**A table of point defects in crystals that contain silicon with their distance to the site's neighbours and change in volume per atom**

We calculated the distance to the site's neighbours and change in volume per atom of 11 point defects in crystals that contain silicon with PBEsol in the unnamed code, and the table collects the results.

```
crystal    crystal structure                      defect  mean distance to neighbours (Å)  change in volume (%)
Si3N4                 P6_3/m                    8.33% Nb                           1.9621                 3.544
Si9GeSnC                  Cm                     3.7% Co                           2.1571                -1.170
ZnAg2SiS4                 Pc  Ge-doped, cell of 32 atoms                           2.2358                 0.855
SiC                      R3m                    12.5% Ge                           2.4124                 8.398
Cr3Si                  Pm-3n  Ge-doped, cell of 32 atoms                           2.5228                 0.536
TaWSi4                  Cmmm  Nb-doped, cell of 36 atoms                           2.6426                 0.028
Mn5Si3              P6_3/mcm  Fe-doped, cell of 32 atoms                           2.6537                -0.132
BaSi2              CdI2 type                    5.56% Ta                           2.6677                -1.576
ZrHfSi2               P2_1/m  Ge-doped, cell of 32 atoms                           2.7152                 0.382
ThSiS                 I4/mmm   P-doped, cell of 30 atoms                           2.8461                 0.354
Ca3SiO                  Imma  Bi-doped, cell of 40 atoms                           3.3874                 0.919
```

The largest change in volume per atom belongs to SiC with 12.5% Ge, at 8.398 %. The smallest belongs to BaSi2 with 5.56% Ta, at -1.576 %. The distance to the site's neighbours does not follow the change in volume per atom in any clear way here.